Films with (11-20) faces and their computed net spin moment per atom and density of states near the Fermi level

The values of net spin moment per atom and density of states near the Fermi level below were calculated, not measured. They cover 7 films with (11-20) faces and were obtained with r2SCAN in the unnamed plane-wave code. Structure relaxation was done separately, with LDA.

| crystal | crystal structure | film | net moment per atom (μB) | DOS within 0.2 eV of the Fermi level (states/eV per atom) |
|---|---|---|---|---|
| Co2Pt3Ir(11-20) | – | 8 Å, Ir at the surface | 1.0 | 0.908 |
| FeCo2Pt3(11-20) | – | 8 Å, Fe at the surface | 1.4 | 0.804 |
| MnMoN2(11-20) | P6_3/mmc | 4.2 Å | 0.4 | 0.611 |
| Co2NiPt3(11-20) | – | 8 Å, Ni at the surface | 1.0 | 0.912 |
| CaMn2AsP(11-20) | P3m1 | 7.5 Å | 1.2 | 0.578 |
| CoPt(11-20) | R-3m | 9.3 Å | 1.1 | 0.974 |
| NaFeO2(11-20) | R-3m | 7.1 Å | 1.1 | 0.288 |

Between the net spin moment per atom and the density of states near the Fermi level, this table shows no clear connection. The net spin moment per atom ranges from 0.4 μB for MnMoN2(11-20) to 1.4 μB for FeCo2Pt3(11-20).